Density of states near the Fermi level and substitution energy of tantalum-doped crystals

Below are density of states near the Fermi level and substitution energy of 14 tantalum-doped crystals. The values come from PBE calculations run in GPAW 26.7.0.

```
crystal,crystal structure,defect,DOS within 0.4 eV of the Fermi level (states/eV per atom),substitution energy (eV)
Nb2W,P-3m1,"Ta-doped, +1% biaxial strain in the (0001) plane, cell of 27 atoms",0.97,0.09
BaHfAl4,F-43m,"Ta-doped, cell of 24 atoms",0.59,1.36
ScCd3,P6_3/mmc,"Ta-doped, cell of 24 atoms",0.58,2.34
TiNb3Mo2C3,P3m1,"Ta-doped, cell of 36 atoms",0.50,-0.01
Al4W,I4/m,"Ta-doped, cell of 25 atoms",0.47,-0.32
HfNbGa4,Pmmm,"Ta-doped, cell of 36 atoms",0.46,0.43
ScNbIr6B,F-43m,"Ta-doped, cell of 36 atoms",0.41,-0.23
Zr2BC,R-3m,"Ta-doped, cell of 28 atoms",0.37,-0.22
Ti3Al2W3C4,P-3m1,"Ta-doped, cell of 48 atoms",0.36,0.91
HfNb3Al2C2,P3m1,"Ta-doped, cell of 32 atoms",0.35,0.05
ZrTiSi4,F222,"Ta-doped, cell of 36 atoms",0.34,0.07
HfTiSi4,F222,"Ta-doped, cell of 36 atoms",0.33,-0.08
NbSi2,P6_422,"Ta-doped, cell of 27 atoms",0.33,0.25
ZrHf3C4,R-3m,"Ta-doped, cell of 32 atoms",0.16,0.29
```

Substitution energy is highest for Ta-doped ScCd3, at 2.34 eV, and lowest for Ta-doped Al4W, at -0.32 eV. The table gives no clear connection between density of states near the Fermi level and substitution energy.

The defects are treated as neutral, with energies for atom exchange against the pure elements.